This table contains the surface energy and work function of 14 films that contain hafnium. All values were obtained from calculations with r2SCAN in VASP.

```
crystal          crystal structure    film  surface energy (J/m²)  work function (eV)
ZrHf5N6(100)                  C2/m  13.5 Å                  1.637               2.161
HfTiN2(010)                   Pmmn   8.7 Å                  1.649               2.204
Hf4N3(100)                  I4/mmm   6.7 Å                  1.735               2.727
HfTiSi2(010)                P2_1/m   3.7 Å                  2.000               4.199
HfRu(110)                CsCl type  18.1 Å                  2.566               4.345
HfVSi(100)                  P4/nmm   5.4 Å                  2.765               4.194
ZrHfTiN3(11-20)               P3m1   6.3 Å                  2.896               3.146
HfSi(100)                     Pnma   3.4 Å                  2.559               3.017
HfTiCrN3(010)                 Imm2   6.5 Å                  1.383               2.931
Hf2TiC3(110)                I4/mmm   9.1 Å                  1.795               4.090
SrHf5(110)                    P2/m   5.6 Å                  0.952               2.626
HfNi2Sb(10-10)            P6_3/mmc  10.8 Å                  2.199               3.772
HfBe2(11-20)                P6/mmm   7.5 Å                  2.753               4.379
HfTa2C3(010)                  Immm   9.0 Å                  1.656               3.322
```

A tendency can be observed for the work function to be larger in crystals whose surface energy is higher, though not without exceptions. The tendency does not hold for ZrHfTiN3(11-20) and HfTiSi2(010). The surface energy is 2.896 J/m² for ZrHfTiN3(11-20) and 2.000 J/m² for HfTiSi2(010), but the work function of ZrHfTiN3(11-20), 3.146 eV, is smaller than the 4.199 eV of HfTiSi2(010).